For this exercise we calculated the effective hole mass and minimum direct gap of 7 crystals of three elements with revPBE+D3, using SIESTA, and collected the results in the table. The crystal structures had been relaxed with PBE before these calculations. The mean atomic mass is included for comparison. It is taken from the formula and does not depend on the calculations.

| crystal | mean atomic mass (u) | hole mass (mₑ) | minimum direct gap (eV) |
|---|---|---|---|
| GaAlSb2 (Cm) | 85.06 | 0.108 | 0.46 |
| GeSnO4 (P2_1/c) | 42.56 | 1.574 | 0.58 |
| AlGa5As6 (Cm) | 68.76 | 0.093 | 0.59 |
| GeSnO4 (Pmn2_1) | 42.56 | 1.510 | 0.64 |
| GaAlAs2 (Cm) | 61.64 | 0.189 | 1.06 |
| GaAlP2 (Cm) | 39.66 | 0.346 | 1.71 |
| GaAlN2 (Cm) | 31.18 | 0.647 | 2.92 |

No crystal in the table exceeds GeSnO4 (P2_1/c) in effective hole mass (1.574 mₑ), and none falls below AlGa5As6 (0.093 mₑ). In most cases, the crystal with the larger effective hole mass has the lower mean atomic mass. GeSnO4 (P2_1/c) and GaAlN2 go against this. The effective hole mass is larger for GeSnO4 (P2_1/c) (1.574 mₑ) than for GaAlN2 (0.647 mₑ), whereas the mean atomic mass of GeSnO4 (P2_1/c), 42.56 u, is higher than that of GaAlN2, 31.18 u.